Calculations with vdW-DF-cx in SIESTA supply the lattice parameter c, density and minimum optical phonon frequency of the 8 crystals of space group P-6m2 that contain nitrogen gathered in the following table.

```
crystal   c (Å)  density (g/cm³)  min. optical phonon at Γ (cm⁻¹)
AlBSbN   6.2050              4.4                          −279.47
AlAsPN   5.2481              3.6                          −255.55
ZnSiN2   5.3468              4.4                          −242.02
GaBSbN   6.5237              5.1                          −239.14
ZnGeN2   5.5832              5.3                          −237.49
InBSbN   6.6628              5.6                          −196.36
HfWN2    5.7329             15.0                           103.13
HfMoN2   5.5575             11.7                           104.53
```

Where the minimum optical phonon frequency is higher, the density is usually higher too. Against this tendency, AlAsPN has a higher minimum optical phonon frequency than AlBSbN (−255.55 cm⁻¹ against −279.47 cm⁻¹) but a lower density (3.6 g/cm³ against 4.4 g/cm³). By convention, an imaginary phonon frequency is reported here as a negative number. Any such entry in the table means that the structure, as given, is not stable.